The following table summarizes the elastic constant C12, volume per atom, entropy at 298 K and Grüneisen parameter of 7 crystals of two elements, as calculated with VASP at the PBEsol level.

```
crystal   structure  C12 (GPa)  volume per atom (Å³)  entropy at 298 K (J/(K·mol of atoms))  Grüneisen parameter at 300 K
Ni2B         I4/mcm        232                  8.49                                     21                         1.955
CuAu3    Cu3Au type        158                 15.68                                     45                         2.944
Ta3B2        P4/mbm        121                 12.40                                     22                         1.510
Au2Sn        I4/mmm         98                 19.37                                     52                         3.262
Al3Ag        P4/mmm         67                 16.25                                     32                         2.207
Si3C          P-3m1         47                 14.48                                     19                        -0.344
La2Bi        I4/mmm         35                 32.70                                     51                         1.363
```

Among the crystals considered, La2Bi has the largest volume per atom, at 32.70 Å³, while the smallest volume per atom, 8.49 Å³, is obtained for Ni2B. A tendency for the entropy at 298 K to be higher in crystals whose volume per atom is larger can be seen in the table. A deviation is observed for Al3Ag compared with CuAu3. Its volume per atom is larger (16.25 Å³ against 15.68 Å³), but its entropy at 298 K (32 J/(K·mol of atoms)) is lower than that of CuAu3 (45 J/(K·mol of atoms)).